# Maximum shift of a host atom and outward shift of the neighbours for a set of tellurium vacancies: calculated values

Calculations with PET-OMAD-S+D3(BJ) in UPET were carried out for 13 tellurium vacancies. The table gives the resulting maximum shift of a host atom and outward shift of the neighbours.

| crystal | crystal structure | defect | max. shift of a host atom (Å) | mean outward shift of neighbours (Å) |
|---|---|---|---|---|
| Zn3Te2S | P3m1 | Te vacancy (site 2 of 4), cell of 35 atoms | 0.71 | -0.47 |
| Zn5Te2S3 | C2 | Te vacancy, cell of 39 atoms | 0.94 | -0.31 |
| Zn2HgTe2Se | Cm | Te vacancy (next to 1 Hg and 3 Zn), +4.5% biaxial strain in the (10-10) plane, cell of 23 atoms | 3.62 | -0.61 |
| SnBiSbTe4 | – | Te vacancy (next to 3 Sb and 3 Sn), sheet, cell of 27 atoms | 0.48 | -0.27 |
| BiSb3Te6 | R3m | Te vacancy (site 2 of 6), cell of 29 atoms | 0.16 | -0.15 |
| Sb2As2Te3Se3 | R3m | Te vacancy (site 2 of 3), cell of 29 atoms | 0.23 | -0.20 |
| InSbTe2Se | – | Te vacancy (next to 3 Sb), sheet, cell of 34 atoms | 0.40 | -0.07 |
| BiSb3Te4S2 | R3m | Te vacancy (site 3 of 4), cell of 29 atoms | 0.39 | -0.20 |
| CdTe | wurtzite | Te vacancy, cell of 35 atoms | 0.92 | -0.47 |
| In4TeSeS2 | P3m1 | Te vacancy, −1.5% biaxial strain in the (0001) plane, cell of 31 atoms | 0.44 | -0.42 |
| PbBi4Te7 | P-3m1 | Te vacancy (site 3 of 4), cell of 35 atoms | 0.28 | -0.28 |
| Al2TeSe | R3m | Te vacancy, cell of 27 atoms | 0.53 | -0.45 |
| BiSb3Te5Se | Cm | Te vacancy (site 2 of 5), cell of 29 atoms | 0.18 | -0.17 |

In general, the maximum shift of a host atom is smaller where the outward shift of the neighbours is larger, with some exceptions. One departure from the trend concerns the Te vacancy in InSbTe2Se and the Te vacancy in Sb2As2Te3Se3. With an outward shift of the neighbours of -0.07 Å, the Te vacancy in InSbTe2Se lies above the Te vacancy in Sb2As2Te3Se3 at -0.20 Å, but its maximum shift of a host atom, 0.40 Å, is larger than that of the Te vacancy in Sb2As2Te3Se3, 0.23 Å.